This entry records volume per atom and density of 12 crystals that contain phosphorus. The values were calculated with PBE, using VASP. The mean atomic mass came from the formula, not from the calculations.

| crystal | volume per atom (Å³) | mean atomic mass (u) | density (g/cm³) |
|---|---|---|---|
| Ga4Sb3P (Pm) | 27.5 | 84.39 | 5.09 |
| Ge3P4 (Immm) | 17.2 | 48.83 | 4.71 |
| Ga2P (Pnnm) | 20.1 | 56.81 | 4.68 |
| Ga3SbP2 (P3m1) | 23.8 | 65.48 | 4.58 |
| AsP2 (Pnnm) | 19.7 | 45.62 | 3.84 |
| Sc2BP3 (R-3m) | 14.6 | 32.27 | 3.66 |
| GaP2 (P3m1) | 21.9 | 43.89 | 3.32 |
| Al2GaP3 (Cmmm) | 18.6 | 36.10 | 3.22 |
| Al4B3P (P1) | 12.4 | 21.42 | 2.86 |
| GeP5 (P-6m2) | 22.0 | 37.92 | 2.86 |
| RbNaP3 (R-3m) | 26.7 | 40.28 | 2.50 |
| Al2P (Pmmm) | 20.5 | 28.31 | 2.30 |

On the whole, a higher mean atomic mass went with a higher density in this table. RbNaP3 and Sc2BP3 did not fit the tendency. RbNaP3 had the higher mean atomic mass, 40.28 u against 32.27 u, and still the lower density, 2.50 g/cm³ against 3.66 g/cm³.

Even though its atoms were heavier, RbNaP3 was less dense than Sc2BP3. The reason was the larger volume per atom of RbNaP3, 26.7 Å³ compared with 14.6 Å³, since density equals mean atomic mass over volume per atom. The tendency also failed for Ga3SbP2 compared with Ge3P4: the mean atomic mass was 65.48 u for Ga3SbP2 and 48.83 u for Ge3P4, so Ga3SbP2 had the higher mean atomic mass, but the density of Ga3SbP2 (4.58 g/cm³) was lower than that of Ge3P4 (4.71 g/cm³). Of the crystals listed, Ga4Sb3P had the highest density, 5.09 g/cm³, and Al2P the lowest density, 2.30 g/cm³. Crystals that contain aluminium, 3 in all, averaged 2.79 g/cm³ in density, against 3.92 g/cm³ for the remaining ones.

As is usual for PBE, the volumes were expected to be slightly larger than measured and the densities slightly lower.